# Computed maximum zone-centre phonon frequency without LO shift, minimum optical phonon frequency and lattice parameter a of crystals of space group P3m1 that contain selenium

Calculations with SevenNet-0+D3(BJ) in SevenNet supplied the maximum zone-centre phonon frequency without LO shift, minimum optical phonon frequency and lattice parameter a of the 17 crystals of space group P3m1 that contain selenium shown in the table. The mean atomic mass is determined by the formula and is independent of the calculations.

| crystal | max. phonon at Γ, no LO shift (cm⁻¹) | mean atomic mass (u) | min. optical phonon at Γ (cm⁻¹) | a (Å) |
|---|---|---|---|---|
| Bi4Sb2Te5Se | 157.0 | 149.7 | 16 | 4.332 |
| Hg4TeSe3 | 167.0 | 145.9 | 10 | 4.428 |
| Bi5SbSe6 | 168.9 | 136.7 | 18 | 4.173 |
| Bi5AsTe3Se3 | 169.7 | 145.0 | 16 | 4.246 |
| Bi5AsTe5Se4 | 173.2 | 138.2 | -41 | 4.201 |
| CdHg2Se3 | 179.3 | 125.1 | 17 | 4.361 |
| In4Te2SeS | 225.2 | 103.2 | -40 | 4.133 |
| Ga3InTe2Se2 | 259.0 | 92.1 | 15 | 3.990 |
| In4Se3S | 262.7 | 91.0 | 18 | 3.985 |
| Ga3InSe4 | 274.7 | 80.0 | 18 | 3.838 |
| Ga4TeSe3 | 281.9 | 80.4 | 19 | 3.840 |
| Ga4Se3S | 294.7 | 68.5 | 17 | 3.724 |
| Mg4TeSe3 | 307.4 | 57.7 | 38 | 4.263 |
| W2Te2SeS | 325.2 | 122.3 | 15 | 3.357 |
| ZrTiSe2S2 | 338.2 | 60.2 | 27 | 3.576 |
| Al4Te2SeS | 448.0 | 59.3 | 23 | 3.869 |
| Al4Se3S | 493.4 | 47.1 | 18 | 3.663 |

A higher maximum zone-centre phonon frequency without LO shift tends to go with a smaller lattice parameter a, although not in every case. Mg4TeSe3 has a higher maximum zone-centre phonon frequency without LO shift than Ga3InTe2Se2 (307.4 cm⁻¹ against 259.0 cm⁻¹), yet its lattice parameter a is larger, at 4.263 Å against 3.990 Å.

In the series Al4Se3S 3.663 Å, Ga4Se3S 3.724 Å, In4Se3S 3.985 Å, where one element moves down its group of the periodic table, the lattice parameter a rises at each step. The lattice parameter a is largest for Hg4TeSe3, with 4.428 Å, and smallest for W2Te2SeS, with 3.357 Å. A negative entry in the phonon table stands for an imaginary frequency. Such a frequency means that the structure, in this form, is not stable.